### Computed lattice parameter a, density and density of states near the Fermi level of selected crystals of space group Amm2 that contain nitrogen

For 9 crystals of space group Amm2 that contain nitrogen, lattice parameter a, density and density of states near the Fermi level were computed at the LDA level using SIESTA 5.4.2 and are summarized in the table. The mean atomic mass is not a calculated quantity. It follows directly from the chemical formula.

| crystal | mean atomic mass (u) | a (Å) | density (g/cm³) | DOS within 0.2 eV of the Fermi level (states/eV per atom) |
|---|---|---|---|---|
| TaW2CN2 | 98.1 | 2.83 | 15.9 | 0.32 |
| CrW2CN2 | 76.6 | 2.75 | 13.7 | 0.43 |
| VW2CN2 | 76.4 | 2.77 | 13.3 | 0.33 |
| In4AsN3 | 72.0 | 3.64 | 6.6 | 0.12 |
| Ta3CN2 | 97.1 | 2.89 | 14.3 | 0.22 |
| V3CN2 | 32.1 | 2.66 | 5.9 | 0.29 |
| Ta2VCN2 | 75.5 | 2.86 | 11.7 | 0.20 |
| Ta2Nb3C2N3 | 70.7 | 2.84 | 10.9 | 0.47 |
| Nb3CN2 | 53.1 | 2.89 | 7.8 | 0.26 |

The data show a general trend of lattice parameter a falling with increasing density of states near the Fermi level. Compared with V3CN2, Ta2Nb3C2N3 has a higher density of states near the Fermi level (0.47 states/eV per atom against 0.29 states/eV per atom), while its lattice parameter a is larger (2.84 Å against 2.66 Å). Mean density of states near the Fermi level: 0.36 states/eV per atom for the 3 crystals that contain tungsten, 0.26 states/eV per atom for the rest.